### Survey of density of states near the Fermi level and Fermi velocity across crystals that contain scandium

The table below lists the density of states near the Fermi level and Fermi velocity of 15 crystals that contain scandium, calculated with AM05 in Elk. The geometries were taken from an earlier relaxation with PBEsol. The column for mean atomic mass is derived from the chemical formulae rather than from the calculations.

| crystal | structure | mean atomic mass (u) | DOS within 0.2 eV of the Fermi level (states/eV per atom) | mean Fermi velocity (×10⁵ m/s) |
|---|---|---|---|---|
| ScSb | rock salt | 83.4 | 0.2 | 6.9 |
| ScS | rock salt | 38.5 | 0.5 | 7.5 |
| ScTe | NiAs type | 86.3 | 0.8 | 3.1 |
| ScZn | CsCl type | 55.2 | 1.0 | 3.4 |
| ScSe | rock salt | 62.0 | 0.6 | 6.7 |
| ScTe | rock salt | 86.3 | 0.7 | 5.8 |
| ScInPd2 | Heusler | 93.2 | 0.5 | 6.4 |
| ScGaPd2 | Heusler | 81.9 | 0.5 | 6.3 |
| Sc2ZnSi | P4/mmm | 45.8 | 0.7 | 2.9 |
| ScHfCu2 | P4/mmm | 87.6 | 1.1 | 2.6 |
| Sc3In | Cu3Au type | 62.4 | 1.8 | 1.8 |
| Sc2C | CdI2 type | 34.0 | 0.9 | 2.2 |
| ScAu2 | I4/mmm | 146.3 | 0.4 | 5.7 |
| ScRu | CsCl type | 73.0 | 0.9 | 5.3 |
| ScPd3 | Cu3Au type | 91.1 | 0.7 | 3.6 |

For most pairs of crystals in the table, the one with the higher Fermi velocity has the lower density of states near the Fermi level. ScSe and ScAu2 go against this tendency. ScSe has the higher Fermi velocity of the two (6.7 ×10⁵ m/s against 5.7 ×10⁵ m/s). Yet its density of states near the Fermi level is higher: 0.6 states/eV per atom against 0.4 states/eV per atom. With a density of states near the Fermi level of 1.8 states/eV per atom, Sc3In stands at the top of the set. ScSb stands at the bottom, with 0.2 states/eV per atom.